Listed below are 13 sulfur vacancies with their maximum shift of a host atom and outward shift of the neighbours. The values were calculated in UPET at the PET-MAD-S 1.6 level.

\begin{tabular}{lrrrr}
\hline
crystal & crystal structure & defect & max. shift of a host atom (Å) & mean outward shift of neighbours (Å) \\
\hline
CuAsS & Pnma & S vacancy, cell of 23 atoms & 0.6 & 0.3 \\
TaSeS & – & S vacancy, sheet, cell of 35 atoms & 0.8 & 0.3 \\
YTlS2 & R-3m & S vacancy, cell of 27 atoms & 0.2 & 0.2 \\
LiYS2 & R-3m & S vacancy, cell of 27 atoms & 0.3 & 0.2 \\
HfSnS4 & Imma & S vacancy (next to 1 Hf and 2 Sn), cell of 23 atoms & 0.4 & 0.1 \\
Ni3S4 & Fd-3m & S vacancy, cell of 27 atoms & 0.3 & 0.1 \\
Hg4TeS3 & P-43m & S vacancy, cell of 31 atoms & 0.7 & 0.0 \\
LaS & rock salt & S vacancy, cell of 31 atoms & 0.0 & 0.0 \\
Ta4SeS3N4 & I4mm & S vacancy (next to 4 N, 4 S and 5 Ta), cell of 23 atoms & 0.3 & -0.1 \\
Hf2S & P6\_3/mmc & S vacancy, cell of 23 atoms & 0.1 & -0.1 \\
PbS & rock salt & S vacancy, cell of 31 atoms & 0.1 & -0.1 \\
Hg2SeS & P3m1 & S vacancy, cell of 35 atoms & 2.0 & -0.1 \\
InTlP2S7 & C2 & S vacancy (site 2 of 4), cell of 32 atoms & 0.8 & -0.3 \\
\hline
\end{tabular}

The calculated maximum shift of a host atom was largest for the S vacancy in Hg2SeS (2.0 Å) and smallest for the S vacancy in LaS (0.0 Å). Within this table, no clear connection was found between the maximum shift of a host atom of a crystal and its outward shift of the neighbours.